Calculated with r2SCAN+rVV10 in VASP: minimum direct gap and ionisation energy of 11 sheets that contain tellurium. Structures come from an earlier relaxation with PBE+D3(BJ).

```
crystal                        form  minimum direct gap (eV)  ionisation energy (eV)
MoTeSe                 single layer                      1.5                   5.161
MoTe2       turned 180°, Te over Te                      1.3                   5.019
InTe        turned 180°, Te over Te                      1.7                   5.442
As2Te3                     3 layers                      0.6                   4.878
Sb2Te3                     2 layers                      0.5                   4.729
Sc2Te3                     3 layers                      1.3                   5.490
BiSb3Te5Se             single layer                      1.1                   5.117
Sb2Te2O                    2 layers                      0.5                   4.679
GaSbTeSe2                  2 layers                      0.8                   5.208
Bi3SbTe6               single layer                      1.3                   5.448
Bi4Te4SeS              single layer                      1.6                   5.629
```

5.629 eV for Bi4Te4SeS is the highest ionisation energy listed. The lowest is 4.679 eV, for Sb2Te2O. Ionisation energy and minimum direct gap tend to rise together. A higher ionisation energy usually comes with a larger minimum direct gap. The tendency does not always hold. For GaSbTeSe2, the ionisation energy is higher than for MoTe2 (5.208 eV against 5.019 eV), and still its minimum direct gap is smaller (0.8 eV against 1.3 eV). Mean ionisation energy: 5.398 eV for the 3 crystals that contain bismuth, 5.076 eV for the others.